Calculated values of the elastic constant C13, elastic constant C33, volume per atom and minimum optical phonon frequency are reported here for 9 crystals that contain tin. All calculations were carried out in SevenNet at the SevenNet-0 level.

| crystal | C13 (GPa) | C33 (GPa) | volume per atom (Å³) | min. optical phonon at Γ (cm⁻¹) |
|---|---|---|---|---|
| LiSn2BiO6 (R3) | 64.5 | 155.72 | 13.01 | 116.1 |
| HfCd2SnO6 (R3) | 104.5 | 187.71 | 13.02 | 77.7 |
| ZnCuSn2O6 (R3) | 99.6 | 179.99 | 11.79 | 67.5 |
| NaSnO3 (P4mm) | 34.1 | 52.02 | 15.45 | 31.5 |
| Ag2AuSn3 (P6_3/mmc) | 61.8 | 107.68 | 23.80 | 23.7 |
| Al2Cu2Au3Sn2 (P3m1) | 50.9 | 76.17 | 18.84 | 22.2 |
| TiSn3Te8 (R-3m) | 7.5 | 15.95 | 33.57 | 19.6 |
| CsLaSn2O6 (P4/mmm) | 85.7 | 248.12 | 14.35 | -30.6 |
| Hg2SnF6 (P-31m) | 16.2 | 23.44 | 17.62 | -72.8 |

The highest elastic constant C33 in the table is found for CsLaSn2O6 (248.12 GPa), the lowest for TiSn3Te8 (15.95 GPa). Crystals with a higher elastic constant C13 tend to have a higher elastic constant C33 as well. This tendency is not followed by HfCd2SnO6 and CsLaSn2O6. Although HfCd2SnO6 has the higher elastic constant C13 (104.5 GPa, compared with 85.7 GPa for CsLaSn2O6), its elastic constant C33 of 187.71 GPa is lower than the 248.12 GPa of CsLaSn2O6. For the 5 entries that contain oxygen, the mean elastic constant C33 comes to 164.71 GPa. The other entries give a mean of 55.81 GPa.

The phonon frequencies are tabulated with imaginary frequencies given a negative sign. An imaginary frequency signals that the structure, as set up, is not stable.